## Values of minimum direct gaps in crystals that contain indium

We computed the minimum direct gaps of 11 crystals that contain indium at the PBE+D4 level in CP2K 2026.2, and the table gathers the values. Structural relaxation was carried out separately, with PBE, ahead of these calculations. The mean atomic mass is not produced by the calculations but is fixed by the formula.

| crystal | structure | minimum direct gap (eV) | mean atomic mass (u) |
|---|---|---|---|
| AlInO3 | R-3c | 2.0 | 37.96 |
| Al2InP3 | P3m1 | 1.8 | 43.62 |
| Ga3InO6 | Cm | 1.6 | 42.00 |
| Al3GaIn2N6 | Cm | 1.6 | 38.70 |
| Al4InAs2P3 | Cm | 1.5 | 46.55 |
| InGaZnO4 | R3m | 1.1 | 44.85 |
| InBiSO2 | I4mm | 0.9 | 77.57 |
| AlGa2InP4 | R3m | 0.9 | 50.64 |
| In2S3 | Ia-3 | 0.6 | 65.16 |
| InCuO2 | Pna2_1 | 0.4 | 52.59 |
| Ga4In4As3P5 | Cm | 0.2 | 69.86 |

At the top end of the minimum direct gap values sits AlInO3 with 2.0 eV. At the bottom end is Ga4In4As3P5 with 0.2 eV. The minimum direct gap and the mean atomic mass largely run against each other here: a larger minimum direct gap usually comes with a lower mean atomic mass. The trend does not hold for InBiSO2 and InCuO2. Although the minimum direct gap of InBiSO2 is larger (0.9 eV versus 0.4 eV), its mean atomic mass (77.57 u) is higher than that of InCuO2 (52.59 u). Splitting the table, we find a mean minimum direct gap of 1.6 eV for the 5 crystals that contain aluminium and of 0.8 eV for all others.